# Change in volume per atom and distance to the site's neighbours computed for point defects in crystals that contain aluminium

Here are 21 point defects in crystals that contain aluminium with their change in volume per atom and distance to the site's neighbours. The values were calculated with MACE-MPA-0+D3(BJ), using MACE.

| crystal | crystal structure | defect | change in volume (%) | mean distance to neighbours (Å) |
|---|---|---|---|---|
| Al2O3 | Pbcn | Ce-doped, cell of 40 atoms | 5.0 | 2.2474 |
| AlGaO3 | R3 | Pb-doped, cell of 40 atoms | 3.6 | 2.1752 |
| Al2GaInS6 | R3 | Cd-doped, cell of 30 atoms | 2.8 | 2.6589 |
| Al5InN6 | P3m1 | 16.7% C | 2.5 | 1.9556 |
| Al7As6P | Imm2 | Cd-doped, cell of 28 atoms | 2.3 | 2.5975 |
| AlGa2N3 | P3m1 | 16.7% C | 2.0 | 1.9837 |
| Al2AsP | Cm | 16.7% Sn | 2.0 | 2.6092 |
| Sc3AlGa2N6 | P3m1 | Hg-doped, cell of 36 atoms | 1.9 | 2.3676 |
| MgAlGaO4 | R3m | 6.25% N | 0.6 | 1.9099 |
| Al2PN | R3m | 6.25% O | 0.5 | 2.0809 |
| AlGaIn2Sb4 | P-4m2 | Ti-doped, cell of 32 atoms | 0.5 | 2.6751 |
| AlN | wurtzite | 4.17% C | 0.4 | 1.9012 |
| AlGa5N6 | P3m1 | C-doped, cell of 36 atoms | 0.4 | 1.9433 |
| ScAl2N3 | P6_3mc | 4.17% C | 0.1 | 2.0154 |
| AlGa3In2N6 | Cm | Sn-doped, cell of 24 atoms | 0.0 | 2.0805 |
| ScAlO3 | R3c | 12.5% Zr | 0.0 | 2.1479 |
| AlGa2AsP2 | P3m1 | Se-doped, cell of 24 atoms | -0.1 | 2.5176 |
| Sc2Al3In2N7 | R3m | 25% Si | -0.2 | 2.0588 |
| Al2Ga3As5 | R3m | Ge-doped, cell of 30 atoms | -0.3 | 2.4664 |
| ScAlBi2O6 | R3 | Ge-doped, cell of 30 atoms | -0.6 | 2.2884 |
| AlCl3 | C2/m | 25% Zn, −1.5% biaxial strain in the (001) plane | -1.0 | 2.4226 |

In this table the change in volume per atom and the distance to the site's neighbours show no clear relation to each other. The change in volume per atom ranges from -1.0 % for AlCl3 with 25% Zn up to 5.0 % for Ce-doped Al2O3.